I calculated the substitution energy and change in volume per atom of 9 point defects in crystals that contain hafnium with PBE+D3(BJ), using GPAW, and collect the results in the table below.

```
crystal     crystal structure                                                                 defect  substitution energy (eV)  change in volume (%)
ZrHfS4                  P-3m1                                             Al-doped, cell of 24 atoms                     3.152                  −2.4
HfS2                CdI2 type     Sc-doped, +3% biaxial strain in the (0001) plane, cell of 27 atoms                     0.380                  −2.2
HfSeS                    P3m1                                             Al-doped, cell of 24 atoms                     2.775                  −2.0
HfSe2               CdI2 type  As-doped, −0.75% biaxial strain in the (0001) plane, cell of 27 atoms                     1.940                  −1.2
HfSnS4                   P2/m    La-doped, +1.5% biaxial strain in the (100) plane, cell of 24 atoms                     0.759                  −0.7
HfTeSe                   P3m1                                             Sb-doped, cell of 27 atoms                     2.108                   0.1
ZrHfSeS3                 P3m1                                             Br-doped, cell of 24 atoms                     0.312                   1.0
HfTaTe2Se2                 Pm                                             Br-doped, cell of 24 atoms                    −0.059                   1.3
HfSnSe4                 P-3m1                                              I-doped, cell of 24 atoms                     0.129                   1.4
```

In this set, the change in volume per atom is largest for I-doped HfSnSe4 and smallest for Al-doped ZrHfS4, at 1.4 % and −2.4 % respectively. As a rule, though not without exception, a crystal with a larger change in volume per atom has a lower substitution energy here. The trend breaks down for Sb-doped HfTeSe relative to Sc-doped HfS2. Its change in volume per atom is larger, at 0.1 % against −2.2 %, but its substitution energy is higher, at 2.108 eV against 0.380 eV. The 6 crystals that contain selenium have a mean change in volume per atom of 0.1 %, compared with −1.8 % for the remaining ones. Each defect is treated as neutral, and atoms exchanged in forming it are referred to the pure elements.